### Comparing transverse speed of sound, longitudinal speed of sound and shear modulus in crystals that contain silicon

The table below collects the transverse speed of sound, longitudinal speed of sound and shear modulus for 17 crystals that contain silicon, computed with MACE-MPA-0 in MACE. One column doesn't come from the calculations at all. The mean atomic mass follows directly from each formula.

| crystal | transverse speed of sound (km/s) | longitudinal speed of sound (km/s) | mean atomic mass (u) | shear modulus (GPa) |
|---|---|---|---|---|
| Ba2Sr2Si5Sn3 (Cm) | 2.2 | 4.002 | 79 | 22 |
| ZrPd3Si2Ge2 (Pm) | 1.9 | 4.328 | 76 | 29 |
| SrHfRu2Si2 (P4mm) | 2.4 | 4.459 | 87 | 41 |
| Eu2Rh4Si3As (Amm2) | 2.6 | 4.532 | 87 | 56 |
| SiGe (NiAs type) | 2.2 | 4.810 | 50 | 22 |
| HfMnSi (P6_3/mmc) | 2.7 | 4.865 | 87 | 70 |
| HfCd4SiO8 (P2/m) | 2.5 | 5.185 | 56 | 47 |
| Ba2CrSi2O8 (P4bm) | 2.8 | 5.405 | 39 | 34 |
| ZrHfSiGeS8 (I-4) | 2.7 | 5.437 | 52 | 32 |
| Mn3Si (Pm-3n) | 3.8 | 6.429 | 48 | 105 |
| LuYSi2O7 (C2) | 3.6 | 6.737 | 39 | 64 |
| Co2Ni2RuSi10 (Imm2) | 3.0 | 6.881 | 41 | 46 |
| YInSi2O7 (C2) | 3.7 | 7.019 | 34 | 59 |
| Y2Si3O9 (P6_3/mcm) | 3.4 | 7.120 | 29 | 42 |
| Ti3MoSi2 (Fmm2) | 4.1 | 7.553 | 49 | 93 |
| Si2GeSnO8 (Cmm2) | 5.1 | 8.788 | 31 | 144 |
| Si9C5 (R3m) | 4.8 | 8.876 | 22 | 68 |

There's a trend here: go to a higher shear modulus and the transverse speed of sound tends to be higher too. Take HfCd4SiO8 and Ba2CrSi2O8, though. The shear modulus of HfCd4SiO8 is higher, 47 GPa to 34 GPa, but its transverse speed of sound, at 2.5 km/s, is lower than the 2.8 km/s of Ba2CrSi2O8. If you put HfMnSi next to Y2Si3O9, you see the tendency fail again. The shear modulus of HfMnSi is higher (70 GPa against 42 GPa), but its transverse speed of sound (2.7 km/s) is lower than that of Y2Si3O9 (3.4 km/s).